Minimum direct gap, ionisation energy, mean nearest-neighbour distance and electron affinity of films with (110) faces

The table lists minimum direct gap, ionisation energy, mean nearest-neighbour distance and electron affinity for 9 films with (110) faces. All values were calculated at the r2SCAN level with VASP 6.6.1.

```
crystal      crystal structure                     film  minimum direct gap (eV)  ionisation energy (eV)  mean nearest-neighbour distance (Å)  electron affinity (eV)
CdO(110)           zinc blende                    5.4 Å                     1.02                   5.656                                 2.12                     4.6
GaInS3(110)               C2/m                   11.0 Å                     0.50                   5.743                                 2.30                     5.3
Pb2SeS(110)             P4/mmm                    6.0 Å                     1.90                   4.598                                 2.72                     2.7
K2O(110)          antifluorite                   11.2 Å                     1.50                   2.519                                 2.69                     1.1
ZnO(110)           zinc blende                    8.0 Å                     1.61                   6.068                                 1.92                     4.5
Cs2IBr(110)             P4/mmm                    6.2 Å                     4.41                   5.396                                 3.71                     1.0
CdSnP2(110)              I-42d                    4.2 Å                     1.65                   5.760                                 2.45                     4.2
MgTe(110)                    –  12 Å, Te at the surface                     1.00                   4.926                                 2.83                     3.9
ZnS(110)           zinc blende                    3.8 Å                     3.34                   6.327                                 2.24                     3.0
```

Mean nearest-neighbour distance and electron affinity tend to move in opposite directions across the table. GaInS3(110) departs from the tendency relative to ZnO(110): mean nearest-neighbour distance 2.30 Å against 1.92 Å, electron affinity 5.3 eV against 4.5 eV. Its electron affinity is thus larger although its mean nearest-neighbour distance is larger. Likewise, CdSnP2(110) (mean nearest-neighbour distance 2.45 Å, electron affinity 4.2 eV) and ZnS(110) (mean nearest-neighbour distance 2.24 Å, electron affinity 3.0 eV) do not follow the tendency: CdSnP2(110) has the larger mean nearest-neighbour distance, but its electron affinity is larger. Mean nearest-neighbour distance ranges from 1.92 Å for ZnO(110) to 3.71 Å for Cs2IBr(110).